# Computed gap between filled and empty levels and maximum atomic spin moment of point defects in crystals that contain tin

The following table gives calculated gap between filled and empty levels and maximum atomic spin moment for 8 point defects in crystals that contain tin. The calculations used HSE06 as implemented in VASP 6.6.1. The crystal structures were relaxed beforehand with r2SCAN.

| crystal | crystal structure | defect | gap between filled and empty levels (eV) | max. spin moment of an atom (μB) |
|---|---|---|---|---|
| Si2SnN4 | Pm | Cr-doped, cell of 28 atoms | 2.301 | 1.906 |
| Ca2SnO4 | Pbam | C-doped, cell of 56 atoms | 2.592 | 0.814 |
| SiGe2SnO8 | P2 | Ge vacancy (site 2 of 2), cell of 23 atoms | 1.149 | 0.731 |
| SnO2 | rutile | 3.12% As | 1.084 | 0.440 |
| Au2SnS3 | Cc | Au vacancy (site 2 of 2), cell of 35 atoms | 0.716 | 0.265 |
| SnS2 | I-42d | Sb-doped, cell of 30 atoms | 0.940 | 0.138 |
| Cu2ZnSnS4 | I-4 | C-doped, cell of 32 atoms | 0.447 | 0.004 |
| Si3Sn | P3m1 | Si vacancy (next to 1 Si and 3 Sn), cell of 35 atoms | 0.000 | 0.000 |

- The maximum atomic spin moment and the gap between filled and empty levels tend to rise together in this table.
- Take Cr-doped Si2SnN4 and C-doped Ca2SnO4. The maximum atomic spin moment of Cr-doped Si2SnN4 is larger, 1.906 μB against 0.814 μB, but its gap between filled and empty levels, 2.301 eV, is smaller than that of C-doped Ca2SnO4, 2.592 eV.
- C-doped Ca2SnO4 shows the largest gap between filled and empty levels in the table (2.592 eV), while the Si vacancy in Si3Sn shows the smallest gap between filled and empty levels (0.000 eV).